**Computed values of density and volume per atom: crystals of two elements**

Calculations with r2SCAN+D4 in the unnamed plane-wave code gave the density and volume per atom shown here for 15 crystals of two elements. The mean atomic mass derives from the composition alone and was not part of the calculations.

<table>
<tr><th>crystal</th><th>density (g/cm³)</th><th>volume per atom (Å³)</th><th>mean atomic mass (u)</th></tr>
<tr><td>HgTe (Cmcm)</td><td>9.4</td><td>28.89</td><td>164.09</td></tr>
<tr><td>TaN (P6/mmm)</td><td>14.1</td><td>11.44</td><td>97.48</td></tr>
<tr><td>TaN (P-62m)</td><td>14.3</td><td>11.30</td><td>97.48</td></tr>
<tr><td>GaSb (zinc blende)</td><td>5.6</td><td>28.44</td><td>95.74</td></tr>
<tr><td>Rh2Ge (Pnma)</td><td>11.2</td><td>13.77</td><td>92.82</td></tr>
<tr><td>CaI (WC type)</td><td>4.2</td><td>32.68</td><td>83.49</td></tr>
<tr><td>WS2 (P6_3/mmc)</td><td>7.5</td><td>18.24</td><td>82.65</td></tr>
<tr><td>TaS2 (CdI2 type)</td><td>7.0</td><td>19.51</td><td>81.69</td></tr>
<tr><td>GaAs (zinc blende)</td><td>5.3</td><td>22.46</td><td>72.32</td></tr>
<tr><td>SnO (P4/nmm)</td><td>6.4</td><td>17.36</td><td>67.35</td></tr>
<tr><td>Li3Pb (Fm-3m)</td><td>5.2</td><td>18.34</td><td>57.00</td></tr>
<tr><td>GaP (zinc blende)</td><td>4.2</td><td>20.01</td><td>50.35</td></tr>
<tr><td>ScAl3 (Cu3Au type)</td><td>3.1</td><td>16.86</td><td>31.48</td></tr>
<tr><td>TiB2 (P6/mmm)</td><td>4.6</td><td>8.42</td><td>23.16</td></tr>
<tr><td>BP (zinc blende)</td><td>3.0</td><td>11.55</td><td>20.89</td></tr>
</table>

A relation between volume per atom and mean atomic mass cannot be made out from these values.